The table covers 9 crystals that contain boron. For each one it lists the volume per atom, effective hole mass and effective electron mass, as calculated in VASP 6.6.1 with PBEsol.

| crystal | structure | volume per atom (Å³) | hole mass (mₑ) | electron mass (mₑ) |
|---|---|---|---|---|
| B6PN5 | Cm | 6.8 | 0.32 | 0.4 |
| AlB5As2P4 | Cm | 13.6 | 0.25 | 0.3 |
| Al2Ga2B3As7 | I-4m2 | 18.6 | 0.19 | 0.3 |
| B5SbAs2P2 | R3m | 13.6 | 0.31 | 0.3 |
| MgBe2B2O6 | Pnnm | 7.6 | 1.61 | 1.8 |
| Al4BAs5 | Imm2 | 20.9 | 0.21 | 0.3 |
| AlGaB3N5 | R3m | 7.8 | 0.97 | 0.4 |
| B12SbP | R3m | 9.5 | 0.65 | 0.3 |
| Sc3Al2BN6 | Cm | 12.0 | 1.27 | 0.8 |

If we sort the table by volume per atom, Al4BAs5 comes out on top with 20.9 Å³ and B6PN5 at the bottom with 6.8 Å³. In most cases, going to a crystal with a larger effective hole mass brings a smaller volume per atom. Sc3Al2BN6 and B6PN5 run against this: Sc3Al2BN6 has the larger effective hole mass (1.27 mₑ against 0.32 mₑ), yet its volume per atom is larger (12.0 Å³ against 6.8 Å³).